Here we look at 13 films that contain oxygen. For each of them the table gives the minimum direct gap and surface energy, calculated with PBE+D3 in SIESTA.

<table>
<tr><th>crystal</th><th>crystal structure</th><th>film</th><th>minimum direct gap (eV)</th><th>surface energy (J/m²)</th></tr>
<tr><td>SiO2(0001)</td><td>P3_121</td><td>9.1 Å</td><td>3.8</td><td>2.5</td></tr>
<tr><td>GeO2(0001)</td><td>P3_221</td><td>5.7 Å</td><td>1.8</td><td>1.7</td></tr>
<tr><td>SiGeO4(100)</td><td>Cmmm</td><td>9.2 Å</td><td>2.0</td><td>1.6</td></tr>
<tr><td>MgO(001)</td><td>rock salt</td><td>4.2 Å</td><td>3.7</td><td>1.4</td></tr>
<tr><td>ZnO(10-10)</td><td>wurtzite</td><td>8.4 Å</td><td>1.2</td><td>1.4</td></tr>
<tr><td>In2O3(0001)</td><td>R-3c</td><td>9.7 Å</td><td>1.4</td><td>1.3</td></tr>
<tr><td>SnSiO4(010)</td><td>Cmmm</td><td>6.4 Å</td><td>1.3</td><td>1.2</td></tr>
<tr><td>LaSbO4(010)</td><td>Pbcn</td><td>12.9 Å</td><td>2.3</td><td>1.2</td></tr>
<tr><td>CdO(110)</td><td>zinc blende</td><td>5.4 Å</td><td>0.9</td><td>1.1</td></tr>
<tr><td>MgPbO2(100)</td><td>P4/nmm</td><td>6.4 Å</td><td>1.4</td><td>1.0</td></tr>
<tr><td>La2O3(0001)</td><td>P-3m1</td><td>6.2 Å</td><td>4.1</td><td>1.0</td></tr>
<tr><td>ZnSnO3(0001)</td><td>R-3</td><td>9.5 Å</td><td>1.9</td><td>0.9</td></tr>
<tr><td>CdSO4(100)</td><td>Pmn2_1</td><td>13.2 Å</td><td>3.0</td><td>0.6</td></tr>
</table>

The minimum direct gap of La2O3(0001), 4.1 eV, is the largest in the table, while that of CdO(110), 0.9 eV, is the smallest. The surface energy and the minimum direct gap seem to vary independently of each other in this table.